**Table of calculated work function, surface energy and mean nearest-neighbour distance: films that contain vanadium**

Listed below are the work function, surface energy and mean nearest-neighbour distance of 7 films that contain vanadium, as calculated with PBE in the unnamed code.

```
crystal        crystal structure    film  work function (eV)  surface energy (J/m²)  mean nearest-neighbour distance (Å)
VCoSi(110)          half-Heusler   3.8 Å                 4.4                    2.5                               2.1982
Nb2V2CN3(010)                 Cm   7.6 Å                 3.7                    2.2                               1.9815
Nb2VSn(010)                 Ama2   7.3 Å                 4.4                    2.0                               2.5723
VNiPt(010)                  Imm2   7.3 Å                 4.6                    2.7                               2.5061
TiVO4(010)                Pmn2_1  11.1 Å                 4.9                    0.4                               1.8525
VSi2(0001)                P6_422  10.6 Å                 4.1                    2.2                               2.4838
Nb3VC2(11-20)               P3m1   9.3 Å                 3.3                    2.9                               2.0852
```

The mean nearest-neighbour distance and the surface energy do not appear to be related in any systematic way here. The mean nearest-neighbour distance is largest for Nb2VSn(010) (2.5723 Å) and smallest for TiVO4(010) (1.8525 Å).